The longitudinal speed of sound, Debye temperature, density and band gap of 15 crystals that contain sulfur appear in the table that follows. They come from calculations with r2SCAN, carried out in VASP 6.6.1.

```
crystal	longitudinal speed of sound (km/s)	elastic Debye temperature (K)	density (g/cm³)	band gap (eV)
InS (Pnnm)	3.356	227	4.904	1.83
ZrSF2 (P4/mmm)	7.017	448	3.149	1.54
Hg4Te3S (Pmm2)	2.797	135	7.649	0.00
Ga4Si2SeS (I-4)	5.352	362	4.155	1.49
NiS (P4_2/mmc)	5.607	316	4.829	0.00
SnS (rock salt)	4.508	292	5.116	0.00
WS2 (Fd-3m)	4.490	336	7.796	0.00
Cd2SeS (I-42d)	3.893	198	5.141	1.25
Mg2TeS (R3m)	4.711	258	3.115	2.07
Ca6Si2SO (C2/m)	5.990	372	2.345	0.89
MgS (R3m)	6.566	379	2.073	4.16
SnSF2 (P4/mmm)	5.639	381	3.793	0.00
Al2GaAg3S6 (P31m)	5.037	322	4.787	1.88
PdS (wurtzite)	4.031	136	6.030	0.00
Cs8TeSeS2 (C2/m)	2.323	104	3.684	2.18
```

As a general tendency, where the longitudinal speed of sound is higher, the Debye temperature is higher too. This does not hold for every pair. Although the longitudinal speed of sound of NiS (5.607 km/s) is higher than that of WS2 (4.490 km/s), the Debye temperature of NiS is lower: 316 K against 336 K. Taking the 3 crystals that contain tellurium on their own, we find a mean longitudinal speed of sound of 3.277 km/s. For the remainder the mean is 5.124 km/s.